Below are the minimum direct gaps of 9 crystals that contain tantalum. We calculated them with GLLB-SC, using GPAW. Before these calculations, each crystal structure had been relaxed with PBEsol. Mean atomic mass comes from the chemical formula alone. No calculation was needed for it.

```
crystal            structure  mean atomic mass (u)  minimum direct gap (eV)
ScTaO4                  P2/c                    48                     6.94
Ta3SbO10                  Pm                    59                     4.46
TaVO5                   I4mm                    45                     1.34
KTaO3       cubic perovskite                    54                     4.98
Li2TaCo3O8              R-3m                    36                     2.44
Ta2O5                   Pmm2                    63                     4.85
Sr2TaGaO6              Fm-3m                    52                     6.63
TaNbIn2O8                 P2                    53                     6.07
Sr2TaGaO6               I4/m                    52                     6.78
```

The largest minimum direct gap belongs to ScTaO4, with 6.94 eV. The smallest minimum direct gap belongs to TaVO5, with 1.34 eV. Sorting by mean atomic mass does not sort by minimum direct gap. In this set they seem unrelated.